For 8 crystals that contain niobium, formation energies as calculated with PBEsol using VASP. The mean atomic mass is not a calculated result. It follows from the formula.

```
crystal     structure  mean atomic mass (u)  formation energy (eV/atom)
Li4YNbO6           C2                 25.46                     -2.6741
Nb2WO6       P4_2/mnm                 51.74                     -2.4152
Li4NbAu3O8       C2/m                 52.47                     -1.3010
Nb4CN2          I-4m2                 58.81                     -1.0042
Ta2Nb3C5         Immm                 70.07                     -0.6583
NbW2CN2         P-6m2                 83.44                     -0.7133
TiNbPb2Se6      P-3m1                102.90                     -0.6058
Nb3W2Mo2         Fmm2                119.76                     -0.0341
```

Formation energy is highest for Nb3W2Mo2 (-0.0341 eV/atom) and lowest for Li4YNbO6 (-2.6741 eV/atom). Crystals with a higher formation energy mostly have a higher mean atomic mass. Against the trend, Ta2Nb3C5 has a higher formation energy than NbW2CN2, -0.6583 eV/atom against -0.7133 eV/atom, while its mean atomic mass of 70.07 u is lower than the 83.44 u of NbW2CN2.